The table below lists the minimum direct gaps of 8 crystals that contain carbon, as calculated with LDA in CP2K 2026.2. The geometries were not optimised in this step, having previously been relaxed with r2SCAN. It should be kept in mind that the mean atomic mass is determined by the formula, not by the calculations.

| crystal | structure | minimum direct gap (eV) | mean atomic mass (u) |
|---|---|---|---|
| CaCO3 | P321 | 5.2 | 20.0 |
| Al4CO4 | Cmc2_1 | 4.0 | 20.4 |
| CdCO3 | R-3c | 3.6 | 34.5 |
| GeC5 | P3m1 | 2.8 | 22.1 |
| Si6SnC7 | R3m | 2.4 | 26.5 |
| Si2GeC5 | Cm | 1.8 | 23.6 |
| KZnCO3F | P-6m2 | 1.1 | 26.2 |
| ZrSiC2 | P6_3mc | 0.8 | 35.8 |

At the extremes of the table are CaCO3, whose minimum direct gap of 5.2 eV is the largest minimum direct gap listed, and ZrSiC2, whose minimum direct gap of 0.8 eV is the smallest minimum direct gap. In general, the mean atomic mass decreases as the minimum direct gap increases, although the correspondence is not strict.

CdCO3 departs from this trend. Its minimum direct gap is larger than that of Si2GeC5 (3.6 eV against 1.8 eV), yet its mean atomic mass is higher (34.5 u against 23.6 u). Separating out the 3 crystals that contain silicon gives a mean minimum direct gap of 1.7 eV for this group and 3.3 eV for the others.